The table below lists the elastic constant C11, elastic constant C12 and band gap of 6 crystals that contain selenium, all calculated with r2SCAN+rVV10 in VASP.

```
crystal	structure	C11 (GPa)	C12 (GPa)	band gap (eV)
Ge3Te2Se	P3m1	102.67	24	0.566
Hf3Se5S	P3m1	132.59	26	0.779
GeSe	rock salt	183.96	7	0.000
CdSe	wurtzite	73.57	48	1.060
AlTlSe2	I4/mcm	54.22	22	0.820
ZrSe2	fluorite	181.14	49	0.000
```

There is a general tendency in the table for the elastic constant C11 to be lower when the band gap is larger. Hf3Se5S and Ge3Te2Se go against this trend. Hf3Se5S has the larger band gap of the two (0.779 eV against 0.566 eV), yet its elastic constant C11, 132.59 GPa, is higher than that of Ge3Te2Se, 102.67 GPa.